**On the mean nearest-neighbour distance and Fermi velocity of crystals that contain nitrogen**

The table that follows gives calculated values of mean nearest-neighbour distance and Fermi velocity for 9 crystals that contain nitrogen. All calculations were run in the unnamed plane-wave code with r2SCAN+SOC.

| crystal | structure | mean nearest-neighbour distance (Å) | mean Fermi velocity (×10⁵ m/s) |
|---|---|---|---|
| Ti2N | CdI2 type | 2.09 | 2.3 |
| Hf2TiN | Cmmm | 2.18 | 3.1 |
| WN | WC type | 2.19 | 6.7 |
| Hf2NbN | Cmmm | 2.20 | 3.9 |
| HfTaCN | R3m | 2.23 | 7.7 |
| Hf2N | CdI2 type | 2.26 | 3.3 |
| ZrHfN2 | R-3m | 2.26 | 8.5 |
| ZrN | rock salt | 2.29 | 10.4 |
| LaHfN2 | R-3m | 2.35 | 7.2 |

A larger mean nearest-neighbour distance generally goes along with a higher Fermi velocity in this table. The tendency is not without exceptions. Thus Hf2N has a larger mean nearest-neighbour distance than WN (2.26 Å against 2.19 Å), yet its Fermi velocity is lower: 3.3 ×10⁵ m/s compared with 6.7 ×10⁵ m/s. Consider Hf2TiN and WN. Their mean nearest-neighbour distance is practically the same, 2.18 Å against 2.19 Å, but their Fermi velocity is not, at 3.1 ×10⁵ m/s against 6.7 ×10⁵ m/s.